We calculated the maximum atomic spin moments of 6 crystals that contain iron with LDA (VWN), using FLEUR, and list them in the table. All structures had been relaxed with rev-vdW-DF2 before the properties were calculated with a different method. The mean atomic mass listed here follows from the formula and is not an outcome of the calculations.

| crystal | structure | max. spin moment of an atom (μB) | mean atomic mass (u) |
|---|---|---|---|
| FeCuTeSe | Pmm2 | 2.8 | 81.49 |
| CdFeO2 | P4/mmm | 2.8 | 50.06 |
| Ga2FeS4 | P-3m1 | 3.2 | 46.22 |
| FeClO | P2/c | 3.4 | 35.76 |
| FeCl2 | fluorite | 3.5 | 42.25 |
| FeCl2 | P-3m1 | 3.5 | 42.25 |

The 3 crystals that contain chlorine have a mean maximum atomic spin moment of 3.5 μB, against 2.9 μB for the others. On the whole, the mean atomic mass is lower where the maximum atomic spin moment is larger, although the rule is not strict. FeCl2 (fluorite) and FeClO provide a counterexample. The maximum atomic spin moment of FeCl2 (fluorite) is larger (3.5 μB against 3.4 μB), but the mean atomic mass of FeCl2 (fluorite) is higher (42.25 u against 35.76 u).